All entries in the table below, the formation energy, lattice parameter a, density and band gap of 14 crystals of space group Fm-3m that contain oxygen, are results of calculations with LDA performed in GPAW 26.7.0.

| crystal | formation energy (eV/atom) | a (Å) | density (g/cm³) | band gap (eV) |
|---|---|---|---|---|
| FeCoPb2O6 | -1.29 | 7.5131 | 9.79 | 0.0 |
| Ba2TaAlO6 | -3.40 | 7.8858 | 7.84 | 3.6 |
| NaLaHf2O6 | -3.45 | 8.0910 | 7.71 | 2.8 |
| Ba2HfTiO6 | -3.60 | 8.0676 | 7.55 | 2.4 |
| Sr2HfGeO6 | -3.20 | 7.8235 | 7.25 | 4.7 |
| Ba2FeCoO6 | -2.11 | 7.7005 | 7.06 | 0.0 |
| Sr2TaAlO6 | -3.48 | 7.7028 | 6.96 | 3.7 |
| TaAlGe2O6 | -2.26 | 7.5853 | 6.84 | 2.0 |
| ScTaGe2O6 | -2.30 | 7.8905 | 6.32 | 1.7 |
| Sr2FeCoO6 | -2.22 | 7.4742 | 6.14 | 0.0 |
| NaLaZr2O6 | -3.41 | 8.1129 | 5.48 | 2.7 |
| Ca2FeCoO6 | -2.18 | 7.3389 | 4.89 | 0.0 |
| Mg2ZrSnO6 | -2.36 | 7.9629 | 4.66 | 1.0 |
| Mg2NbAlO6 | -2.76 | 7.4905 | 4.18 | 1.7 |

The formation energy and the lattice parameter a broadly run against each other: where the formation energy is higher, the lattice parameter a is usually smaller. The tendency breaks down for Mg2ZrSnO6 and Sr2TaAlO6: Mg2ZrSnO6 has the higher formation energy of the two (-2.36 eV/atom against -3.48 eV/atom), yet its lattice parameter a (7.9629 Å) is larger than that of Sr2TaAlO6 (7.7028 Å). In this set, no crystal exceeds NaLaZr2O6 in lattice parameter a (8.1129 Å), and none falls below Ca2FeCoO6 (7.3389 Å). Band gaps calculated with LDA are usually smaller than measured ones.